## Table of films with (11-20) faces with band gap, electron affinity and ionisation energy

For 10 films with (11-20) faces I calculated the band gap, electron affinity and ionisation energy with r2SCAN, using VASP, and collected the results in the table below. Before these calculations, the structures had been relaxed with a different method, PBE.

| crystal | crystal structure | film | band gap (eV) | electron affinity (eV) | ionisation energy (eV) |
|---|---|---|---|---|---|
| KCaCO3F(11-20) | P-6m2 | 5.2 Å | 4.618 | 1.3 | 5.91 |
| LiAlO2(11-20) | R-3m | 7.1 Å | 3.905 | 2.1 | 5.96 |
| Al2CO(11-20) | P-6m2 | 5.2 Å | 2.111 | 2.9 | 4.98 |
| SnPbO2(11-20) | R3m | 7.6 Å | 1.635 | 3.2 | 4.84 |
| Pb2TeSe(11-20) | R-3m | 9.0 Å | 1.315 | 3.7 | 4.99 |
| Al2InSb2As(11-20) | P3m1 | 8.7 Å | 1.125 | 4.0 | 5.10 |
| Al5AsP4(11-20) | R3m | 7.8 Å | 1.650 | 4.3 | 5.93 |
| AlInSbP(11-20) | P3m1 | 6.5 Å | 1.034 | 4.3 | 5.35 |
| AlIn2Sb2As(11-20) | P3m1 | 6.7 Å | 0.598 | 4.5 | 5.09 |
| CrAuS2(11-20) | R-3m | 7.1 Å | 0.667 | 5.0 | 5.65 |

There is a general tendency for the band gap to be smaller when the electron affinity is larger, but it is a tendency, not a strict rule. For Al5AsP4(11-20) and Pb2TeSe(11-20), the electron affinity is 4.3 eV and 3.7 eV, and the band gap is 1.650 eV and 1.315 eV. Here the crystal with the larger electron affinity has the larger band gap, against the tendency. The 4 crystals that contain oxygen have a mean electron affinity of 2.4 eV, and the rest have a mean of 4.3 eV. The largest electron affinity in the table belongs to CrAuS2(11-20) (5.0 eV). The smallest belongs to KCaCO3F(11-20) (1.3 eV).